**Results for films that contain aluminium: band gap and electron affinity**

The band gap and electron affinity in the following table are calculated values. They were obtained with r2SCAN+D4 in VASP for 11 films that contain aluminium. The structures used here come from an earlier relaxation with PBE, not with the method of the present calculations.

```
crystal,crystal structure,film,band gap (eV),electron affinity (eV)
Al5SbAsP3(100),–,"8 Å, Sb at the surface",1.5,4.171
Al2O3(0001),R-3c,8.7 Å,5.5,1.364
Al2S3(10-11),R-3c,7.5 Å,3.1,4.037
Al2AsP(110),–,"8 Å, As at the surface",1.5,4.232
AlB2P3(110),Cmc2_1,10.3 Å,1.3,4.064
AlP(110),–,"8 Å, P at the surface",1.8,4.269
Al2PN(110),–,"8 Å, N at the surface",1.0,4.122
Al2SbP(110),–,"8 Å, Sb at the surface",0.4,4.192
Al4SbAs2P(11-20),–,"8 Å, Sb at the surface",1.2,4.188
Al8BiSbAs4P2(11-20),–,"8 Å, Bi at the surface",1.2,4.069
Al5As2P3(100),–,"8 Å, As at the surface",1.7,4.218
```

The electron affinity and the band gap vary here without any evident relation to each other. With 4.269 eV, the electron affinity of AlP(110) is the largest in this table. The electron affinity of Al2O3(0001), 1.364 eV, is the smallest.